Crystals of three elements: density and density of states near the Fermi level

For 14 crystals of three elements, the density and density of states near the Fermi level were calculated with PBE, using VASP, and the results are collected in the table. Mean atomic masses were worked out from the formulas and do not depend on the method of calculation.

| crystal | density (g/cm³) | DOS within 0.2 eV of the Fermi level (states/eV per atom) | mean atomic mass (u) |
|---|---|---|---|
| Hf4CN3 (Pm-3m) | 13.430 | 0.3 | 96.00 |
| NbW2Mo2 (Cm) | 13.272 | 0.5 | 130.50 |
| Ni2AuSn (Amm2) | 11.774 | 0.7 | 108.27 |
| Ni3CuBi2 (P-6m2) | 11.026 | 0.7 | 109.60 |
| Hg2WO4 (I4/mmm) | 9.818 | 0.3 | 92.72 |
| Ni5PdSn2 (Pmm2) | 9.698 | 0.6 | 79.66 |
| Mn3Co2Ni (P4/mmm) | 7.912 | 0.8 | 56.90 |
| LaCo2Ge2 (I4/mmm) | 7.733 | 0.9 | 80.41 |
| TiGaSb (Fdd2) | 7.053 | 0.4 | 79.78 |
| La2NiO4 (I4/mmm) | 7.050 | 0.3 | 57.22 |
| V6AlIn (Pm-3) | 6.340 | 1.7 | 55.93 |
| TiNi4Si3 (R3) | 6.289 | 0.7 | 45.86 |
| Co2PCl (P-4m2) | 5.142 | 1.2 | 46.07 |
| TiV3O6 (R3m) | 2.470 | 0.4 | 29.67 |

Crystals with a higher density tend to have a higher mean atomic mass as well. The tendency does not hold for Hf4CN3 compared with Ni3CuBi2. With 13.430 g/cm³ its density is higher than the 11.026 g/cm³ of Ni3CuBi2, while its mean atomic mass of 96.00 u is lower than 109.60 u.

The atoms of Ni3CuBi2 are heavier than those of Hf4CN3, yet Ni3CuBi2 is less dense. The reason is the volume per atom, which is 16.5 Å³ for Ni3CuBi2 and 11.9 Å³ for Hf4CN3. Another case of this kind involves Ni5PdSn2 and LaCo2Ge2. Although Ni5PdSn2 has the higher density of the two, 9.698 g/cm³ compared with 7.733 g/cm³, its mean atomic mass of 79.66 u is lower than the value of 80.41 u found for LaCo2Ge2. The lower density of LaCo2Ge2 comes from the space its atoms occupy. Its volume per atom is 17.3 Å³, while that of Ni5PdSn2 is 13.6 Å³, and this more than makes up for the heavier atoms of LaCo2Ge2.

The densities here are likely to be slightly too low, since PBE usually gives volumes slightly larger than measured.